## Results on surface energy and work function for films with (100) faces

The table below lists surface energy and work function for 12 films with (100) faces, all calculated at the PBEsol level with CP2K.

| crystal | crystal structure | film | surface energy (J/m²) | work function (eV) |
|---|---|---|---|---|
| HfTiAg(100) | I4mm | 6.1 Å | 2.0 | 3.7 |
| TiMo(100) | Cmmm | 9.4 Å | 2.8 | 3.7 |
| TaNbN2(100) | Imm2 | 5.8 Å | 3.6 | 5.1 |
| SrPtGe3(100) | I4mm | 6.7 Å | 0.9 | 4.1 |
| CoGe(100) | C2/m | 11.4 Å | 1.9 | 4.3 |
| LaNi2Ge2(100) | I4/mmm | 4.2 Å | 1.4 | 3.8 |
| RuO2(100) | rutile | 11.2 Å | 1.7 | 5.7 |
| TaVN(100) | P4/nmm | 7.6 Å | 3.4 | 4.0 |
| Ti2Si3Ge(100) | C2 | 6.3 Å | 2.0 | 4.3 |
| BaCo2Ge2(100) | I4/mmm | 5.9 Å | 1.2 | 3.3 |
| NiGe(100) | Pnma | 10.7 Å | 2.0 | 4.5 |
| Nb2C(100) | Pnma | 16.3 Å | 3.4 | 3.3 |

Ranked by surface energy, TaNbN2(100) stands at the top with 3.6 J/m² and SrPtGe3(100) at the bottom with 0.9 J/m². Across these crystals, surface energy does not follow work function in any obvious way.